# Mean nearest-neighbour distance and energy above the bulk calculated for sheets that contain lead

The mean nearest-neighbour distance and energy above the bulk of 7 sheets that contain lead, calculated at the PET-OMat-S+D3(BJ) level with UPET 0.3.1, are listed in the table.

```
crystal          form  mean nearest-neighbour distance (Å)  energy above the bulk (J/m²)
Sn3PbO4      2 layers                               2.2292                          0.55
SiPbN2   single layer                               1.8951                          0.44
ZnPbTe2      3 layers                               2.7581                          0.34
MgPb3I8      2 layers                               3.1055                          0.20
PbI2         2 layers                               3.2407                          0.20
CaPb3I8  single layer                               3.1818                          0.19
SnPbI4       2 layers                               3.2003                          0.19
```

The mean energy above the bulk is 0.20 J/m² for the 4 members that contain iodine and 0.44 J/m² for the remainder of the set. As a general tendency, crystals whose mean nearest-neighbour distance is larger have a lower energy above the bulk. This tendency is not followed by PbI2 and CaPb3I8. Although the mean nearest-neighbour distance of PbI2 is larger (3.2407 Å against 3.1818 Å), its energy above the bulk of 0.20 J/m² is higher than the 0.19 J/m² of CaPb3I8.